## Crystals that contain chromium and their net spin moment per atom, volume per atom and band gap on the k-point mesh

We calculated the net spin moment per atom, volume per atom and band gap on the k-point mesh of 10 crystals that contain chromium with PBE+U, using VASP. The results are given in the table. Gaps under 0.1 eV are given as zero.

```
crystal                net moment per atom (μB)  volume per atom (Å³)  gap on the k-point mesh (eV)
Ca2CrReO6 (Fm-3m)                         0.100                  11.9                           0.0
CrCu2F6 (P4_2/mnm)                        0.444                  12.3                           0.0
MnCrBi2O6 (C2/c)                          0.700                  12.7                           1.0
CaCrRhO4 (P2_12_12_1)                     0.000                  13.2                           0.1
Sr3CrNiO6 (R-3c)                          0.000                  13.5                           1.2
Cr2CdSi2O8 (P-3c1)                        0.000                  13.8                           2.1
CrReO3F2 (P2_1/m)                         0.429                  13.9                           0.0
RbCr4F13 (I-4)                            0.667                  14.6                           2.5
KCrO2F (P2_1/m)                           0.400                  19.4                           2.0
CsCrTlO3 (Cmcm)                           0.000                  20.6                           1.0
```

Crystals that contain fluorine (4 of them) have a mean net spin moment per atom of 0.485 μB, compared with 0.133 μB for the others. The net spin moment per atom and the volume per atom show no clear relation in this table.